Density, band gap and mean nearest-neighbour distance for a set of crystals with the half-Heusler structure

The following table gathers calculated density, band gap and mean nearest-neighbour distance for 19 crystals with the half-Heusler structure. The calculations were performed in VASP 6.6.1 at the SCAN level.

| crystal | density (g/cm³) | band gap (eV) | mean nearest-neighbour distance (Å) |
|---|---|---|---|
| KNaTe | 2.70 | 2.5 | 3.36 |
| ScAuGe | 8.79 | 0.5 | 2.68 |
| KInSn | 4.52 | 0.0 | 3.19 |
| ThPtSn | 11.81 | 0.8 | 2.92 |
| InAgSn | 7.36 | 0.0 | 2.92 |
| InNiSb | 8.29 | 0.0 | 2.68 |
| YPtGe | 9.13 | 0.0 | 2.76 |
| HfNiSi | 9.43 | 0.9 | 2.48 |
| ScAuSn | 9.06 | 0.4 | 2.78 |
| LiAgO | 5.73 | 0.0 | 2.31 |
| LiInSn | 5.35 | 0.0 | 2.89 |
| YPtSb | 9.66 | 0.2 | 2.83 |
| LiMgP | 1.94 | 1.9 | 2.59 |
| ThPdSn | 9.90 | 0.5 | 2.92 |
| CaBrCl | 3.14 | 4.8 | 2.99 |
| LuPtSb | 12.27 | 0.0 | 2.79 |
| InNiBi | 9.91 | 0.0 | 2.75 |
| CoPtSi | 11.78 | 0.0 | 2.35 |
| ZrPtGe | 10.38 | 1.5 | 2.65 |

One looks in vain here for a systematic link between the density and the mean nearest-neighbour distance.